Calculations with PET-OMat-S in UPET gave the elastic constant C13, volume per atom and transverse speed of sound of 13 elemental crystals, which are listed in the table.

```
crystal,C13 (GPa),volume per atom (Å³),transverse speed of sound (km/s)
Gd (hcp),14.3,32.7,1.643
Mg (R-3m),15.6,22.7,3.151
Te (P3_221),20.5,35.2,1.393
Ti (P6/mmm),29.1,17.1,3.685
Hf (P6/mmm),38.5,22.3,1.975
Al (hcp),53.0,16.5,2.244
Zr (hcp),61.8,23.4,2.096
Ag (hcp),64.6,17.9,1.567
Co (hcp),65.6,10.8,3.205
Au (P6_3/mmc),120.8,18.0,0.736
Ru (hcp),157.9,13.8,3.810
Os (hcp),213.1,14.4,3.308
Ir (hcp),218.7,14.6,2.356
```

The volume per atom mostly fell as the transverse speed of sound rose across the table. Gd and Au went against this tendency. Gd had the higher transverse speed of sound (1.643 km/s against 0.736 km/s), yet its volume per atom (32.7 Å³) was larger than that of Au (18.0 Å³). A further departure was recorded for Mg relative to Ag. Its transverse speed of sound was higher (3.151 km/s against 1.567 km/s), and its volume per atom was nevertheless larger (22.7 Å³ against 17.9 Å³). Ru had the highest transverse speed of sound, at 3.810 km/s, and Au the lowest, at 0.736 km/s. With an almost equal transverse speed of sound, at 3.151 km/s and 3.205 km/s, Mg and Co still differed in the volume per atom, at 22.7 Å³ and 10.8 Å³.